## Calculated elastic constant C11 and mean nearest-neighbour distance across crystals of space group P-43m

The table below lists the elastic constant C11 and mean nearest-neighbour distance of 13 crystals of space group P-43m, all calculated with LDA in VASP 6.6.1.

| crystal | C11 (GPa) | mean nearest-neighbour distance (Å) |
|---|---|---|
| Nb4GeC3 | 231 | 2.13 |
| Zn4Te3Se | 81 | 2.51 |
| In4Sb3P | 72 | 2.66 |
| In4PN3 | 154 | 2.21 |
| Ta4GeC3 | 261 | 2.13 |
| Cd4Te3Se | 61 | 2.69 |
| In4As3P | 87 | 2.57 |
| Na2Mg3Te4 | 42 | 2.84 |
| Sn3As4 | 67 | 2.63 |
| Na2Cd3Te4 | 45 | 2.86 |
| Al4PN3 | 233 | 1.98 |
| Ge5C3 | 241 | 2.08 |
| Si3As4 | 109 | 2.39 |

The highest elastic constant C11 belongs to Ta4GeC3 (261 GPa) and the lowest to Na2Mg3Te4 (42 GPa). Crystals with a higher elastic constant C11 mostly have a smaller mean nearest-neighbour distance. With an elastic constant C11 of 261 GPa, Ta4GeC3 outranks Al4PN3 at 233 GPa. Its mean nearest-neighbour distance, however, comes out larger: 2.13 Å for Ta4GeC3 against 1.98 Å for Al4PN3. The mean elastic constant C11 reaches 244 GPa in the 3 crystals that contain germanium and 95 GPa in the remaining crystals.